### Calculated change in volume per atom and distance to the site's neighbours of tungsten-doped crystals that contain oxygen

For this report I calculated the change in volume per atom and distance to the site's neighbours of 7 tungsten-doped crystals that contain oxygen, using PBEsol in the unnamed plane-wave code, and the results are gathered in the table below.

```json
[
  {"crystal": "MgMoO4", "crystal structure": "C2/m", "defect": "W-doped, cell of 24 atoms", "change in volume (%)": 0.193, "mean distance to neighbours (Å)": 1.780},
  {"crystal": "BiVO4", "crystal structure": "I4_1/a", "defect": "W-doped, cell of 24 atoms", "change in volume (%)": 1.679, "mean distance to neighbours (Å)": 1.815},
  {"crystal": "Si2N2O", "crystal structure": "Cmc2_1", "defect": "W-doped, cell of 60 atoms", "change in volume (%)": 1.565, "mean distance to neighbours (Å)": 1.938},
  {"crystal": "Nb2Cu3O8", "crystal structure": "P-1", "defect": "W-doped, cell of 26 atoms", "change in volume (%)": -0.366, "mean distance to neighbours (Å)": 1.946},
  {"crystal": "Mg3Nb6O11", "crystal structure": "P-3m1", "defect": "W-doped, cell of 40 atoms", "change in volume (%)": -0.458, "mean distance to neighbours (Å)": 2.089},
  {"crystal": "LiNbO2", "crystal structure": "P6_3/mmc", "defect": "W-doped, cell of 32 atoms", "change in volume (%)": -0.462, "mean distance to neighbours (Å)": 2.105},
  {"crystal": "ZrSiO4", "crystal structure": "I4_1/amd", "defect": "W-doped, cell of 48 atoms", "change in volume (%)": -0.547, "mean distance to neighbours (Å)": 2.164}
]
```

In most cases a larger distance to the site's neighbours goes with a smaller change in volume per atom. One exception concerns W-doped BiVO4 and W-doped MgMoO4. The distance to the site's neighbours is larger for W-doped BiVO4 (1.815 Å) than for W-doped MgMoO4 (1.780 Å), while the change in volume per atom of W-doped BiVO4, at 1.679 %, is larger than that of W-doped MgMoO4, at 0.193 %.